Table of formation energy and longitudinal speed of sound for crystals that contain indium

We calculated the formation energy and longitudinal speed of sound of 9 crystals that contain indium with SevenNet-l3i5 in SevenNet 0.13.0. The table collects the results. These results say nothing about whether each crystal can be made, and some of them have only been proposed on paper.

```
crystal,structure,formation energy (eV/atom),longitudinal speed of sound (km/s)
Sc4InN5,Immm,-1.495,8.2
Sc2AlInO6,R3,-2.852,7.6
YAl2InN4,P2/m,-0.824,7.3
ScInSiGeO7,P1,-2.387,6.9
Ga2InBiO6,R-3,-1.535,5.4
AlIn5P6,Cm,-0.297,5.2
InNi3,I4/mmm,-0.077,4.8
AlGaIn4As5P,Cm,-0.296,4.3
Ga4In2Sb4AsP,Pm,-0.181,3.6
```

In general, the formation energy is lower for crystals whose longitudinal speed of sound is higher. Against this tendency, Sc4InN5 has a higher longitudinal speed of sound than ScInSiGeO7 (8.2 km/s and 6.9 km/s) and still a higher formation energy (−1.495 eV/atom and −2.387 eV/atom). YAl2InN4 and Ga2InBiO6 also run counter to the trend, with longitudinal speed of sound values of 7.3 km/s and 5.4 km/s but formation energy values of −0.824 eV/atom and −1.535 eV/atom, respectively, i.e., a higher longitudinal speed of sound but a higher formation energy for YAl2InN4. In the table, the highest formation energy belongs to InNi3 (−0.077 eV/atom) and the lowest formation energy to Sc2AlInO6 (−2.852 eV/atom). Crystals that contain oxygen (3 in the table) average −2.258 eV/atom in formation energy, the others −0.528 eV/atom.